Computed mean nearest-neighbour distance, surface energy and work function of films that contain silicon

We calculated mean nearest-neighbour distance, surface energy and work function for 10 films that contain silicon with WC in SIESTA, and the results are collected in the table below.

| crystal | crystal structure | film | mean nearest-neighbour distance (Å) | surface energy (J/m²) | work function (eV) |
|---|---|---|---|---|---|
| TiPdSi2(010) | P2_1/m | 5.3 Å | 2.440 | 1.65 | 4.41 |
| PdSi(001) | Pnma | 12.3 Å | 2.434 | 1.89 | 4.57 |
| TiSi(100) | Cmmm | 5.5 Å | 2.644 | 1.89 | 3.75 |
| Pt2Si(010) | Pnma | 3.6 Å | 2.392 | 1.85 | 5.17 |
| ZrCuSiP(100) | P4/nmm | 5.3 Å | 2.452 | 2.21 | 4.48 |
| Co2SiGe(001) | P2_1 | 9.0 Å | 2.283 | 2.24 | 4.42 |
| SrSi2(001) | P4_332 | 9.7 Å | 2.646 | 0.99 | 3.36 |
| NiSi2P3(100) | Imm2 | 3.5 Å | 2.238 | 0.92 | 5.11 |
| Si3C(11-20) | R3m | 8.2 Å | 2.012 | 1.09 | 4.61 |
| W3Mo2Si10(001) | Fmmm | 11.3 Å | 2.546 | 2.46 | 4.20 |

Of all the crystals listed, SrSi2(001) has the largest mean nearest-neighbour distance (2.646 Å) and Si3C(11-20) the smallest (2.012 Å). Sorting by mean nearest-neighbour distance mostly sorts by work function in reverse: crystals with a larger mean nearest-neighbour distance generally show a smaller work function. The trend breaks for PdSi(001) and Co2SiGe(001). With 2.434 Å against 2.283 Å, the mean nearest-neighbour distance of PdSi(001) is larger, while its work function of 4.57 eV is larger than the 4.42 eV of Co2SiGe(001).